# Table of shear modulus, volume per atom and bulk modulus for crystals of space group P4/mmm

Calculations with r2SCAN+rVV10 in the unnamed plane-wave code yield the shear modulus, volume per atom and bulk modulus of the 8 crystals of space group P4/mmm in the table.

| crystal | shear modulus (GPa) | volume per atom (Å³) | bulk modulus (GPa) |
|---|---|---|---|
| SnPbTe2 | 29.2 | 33.000 | 45.80 |
| BaMg4Si3 | 48.1 | 22.653 | 56.47 |
| Cd2SeS | 37.9 | 21.325 | 79.61 |
| AgAu | 32.7 | 17.003 | 140.53 |
| TiAl | 79.8 | 15.966 | 122.76 |
| Sr2ZrTiO6 | 110.0 | 12.985 | 180.44 |
| Ca2ZrTiO6 | 102.2 | 12.577 | 183.31 |
| HfAl2SnO6 | 135.0 | 9.952 | 219.30 |

- In the table, the largest volume per atom belongs to SnPbTe2 (33.000 Å³) and the smallest volume per atom to HfAl2SnO6 (9.952 Å³).
- Crystals with a higher bulk modulus tend to have a smaller volume per atom.
- The tendency does not hold for AgAu and TiAl: the bulk modulus of AgAu is higher (140.53 GPa against 122.76 GPa), but its volume per atom, 17.003 Å³, is larger than that of TiAl, 15.966 Å³.
- The 3 crystals that contain oxygen have a mean volume per atom of 11.838 Å³, the others one of 21.989 Å³.